**How crystals of space group Cmcm compare in net spin moments per atom**

For 8 crystals of space group Cmcm, we calculated the net spin moments per atom. The calculations used r2SCAN and were carried out in VASP. The atomic positions and cells come from an earlier relaxation with PBE+U. The calculations did not produce the mean atomic mass. It follows from the formula of each crystal.

```json
[
  {"crystal": "ZrCr2O5", "mean atomic mass (u)": 34.4, "net moment per atom (μB)": 0.8},
  {"crystal": "CaNi4O6", "mean atomic mass (u)": 33.7, "net moment per atom (μB)": 0.5},
  {"crystal": "Hf2CoO5", "mean atomic mass (u)": 62.0, "net moment per atom (μB)": 0.4},
  {"crystal": "MnFeCuO4", "mean atomic mass (u)": 34.0, "net moment per atom (μB)": 0.3},
  {"crystal": "Na4VHgO5", "mean atomic mass (u)": 38.5, "net moment per atom (μB)": 0.0},
  {"crystal": "Na3VF8", "mean atomic mass (u)": 22.7, "net moment per atom (μB)": 0.0},
  {"crystal": "Sr4CrCuO6", "mean atomic mass (u)": 46.8, "net moment per atom (μB)": 0.0},
  {"crystal": "MnAg6O5", "mean atomic mass (u)": 65.2, "net moment per atom (μB)": 0.0}
]
```

Sorting the crystals by net spin moment per atom does not sort them by mean atomic mass in any recognisable way.